Calculated minimum optical phonon frequency and minimum direct gap for crystals that contain lanthanum

Logged here are 9 crystals that contain lanthanum with their minimum optical phonon frequency and minimum direct gap, computed at the PBE level using Quantum ESPRESSO.

| crystal | structure | min. optical phonon at Γ (cm⁻¹) | minimum direct gap (eV) |
|---|---|---|---|
| LaLuAl2O6 | R32 | -113.48 | 5.0 |
| LaClO | P4/nmm | 101.56 | 4.1 |
| LaAlO3 | R-3c | 33.53 | 4.1 |
| La2O3 | P-3m1 | 98.54 | 4.0 |
| LaAgO2 | R-3m | 82.09 | 3.2 |
| LaCuO2 | R-3m | 111.03 | 2.5 |
| La2ZnP2Te | P-6m2 | 35.61 | 1.6 |
| La2CdP2Te | P-6m2 | 35.68 | 1.5 |
| LaInCu2O4 | C2/m | 69.77 | 1.2 |

Sorting by minimum optical phonon frequency does not bring the minimum direct gap into any recognisable order here. Minimum direct gap runs from 1.2 eV for LaInCu2O4 up to 5.0 eV for LaLuAl2O6.

Where the table gives a phonon frequency below zero, read it as imaginary: the structure is not stable in this form.